**Formation energy and volume per atom of crystals that contain nickel**

For each of 7 crystals that contain nickel, the formation energy and volume per atom were calculated with PBEsol in the unnamed code and entered in the table below.

<table>
<tr><th>crystal</th><th>structure</th><th>formation energy (eV/atom)</th><th>volume per atom (Å³)</th></tr>
<tr><td>CoNi2Pd</td><td>C2/m</td><td>0.06</td><td>11.593</td></tr>
<tr><td>FeNi4Pt3</td><td>I4/mmm</td><td>-0.11</td><td>12.453</td></tr>
<tr><td>Ni3Cu3Sn2</td><td>Pmm2</td><td>-0.11</td><td>13.014</td></tr>
<tr><td>Al3Ni2Cu3</td><td>P4mm</td><td>-0.22</td><td>12.221</td></tr>
<tr><td>Mg4CoNiIr10B4</td><td>P4/m</td><td>-0.36</td><td>12.523</td></tr>
<tr><td>Ni3Si</td><td>Cu3Au type</td><td>-0.53</td><td>10.365</td></tr>
<tr><td>HfNi3</td><td>P6_3/mmc</td><td>-0.54</td><td>12.435</td></tr>
</table>

No crystal in the table exceeds Ni3Cu3Sn2 in volume per atom (13.014 Å³), and none falls below Ni3Si (10.365 Å³). Between volume per atom and formation energy the table reveals no consistent trend. With nearly equal volume per atom, 12.453 Å³ for FeNi4Pt3 and 12.435 Å³ for HfNi3, the two crystals differ clearly in formation energy: -0.11 eV/atom against -0.54 eV/atom.